For 16 crystals of space group P4/mmm, we calculated the bulk modulus and density of states near the Fermi level with PBEsol, using the unnamed plane-wave code. The results are collected in the following table.

| crystal | bulk modulus (GPa) | DOS within 0.2 eV of the Fermi level (states/eV per atom) |
|---|---|---|
| Sc5NiAg4 | 96 | 0.84 |
| TiAlMo2 | 169 | 0.70 |
| TiGa | 129 | 0.70 |
| TiAlW2 | 192 | 0.68 |
| In2Co | 104 | 0.68 |
| InMo3 | 185 | 0.66 |
| PdIrSi2 | 214 | 0.63 |
| NbMo3 | 257 | 0.52 |
| Al4GaCo5 | 196 | 0.50 |
| In6Rh | 60 | 0.47 |
| GaCuTe2 | 71 | 0.45 |
| NbAl6W | 143 | 0.45 |
| ZrHfSiB | 143 | 0.39 |
| Al2CuAg | 112 | 0.37 |
| Al5Co4Pt | 196 | 0.35 |
| Hf3TiC4 | 249 | 0.15 |

Sc5NiAg4 has the highest density of states near the Fermi level of all entries (0.84 states/eV per atom), while Hf3TiC4 has the lowest (0.15 states/eV per atom). There is no clear connection between the bulk modulus and the density of states near the Fermi level of these crystals.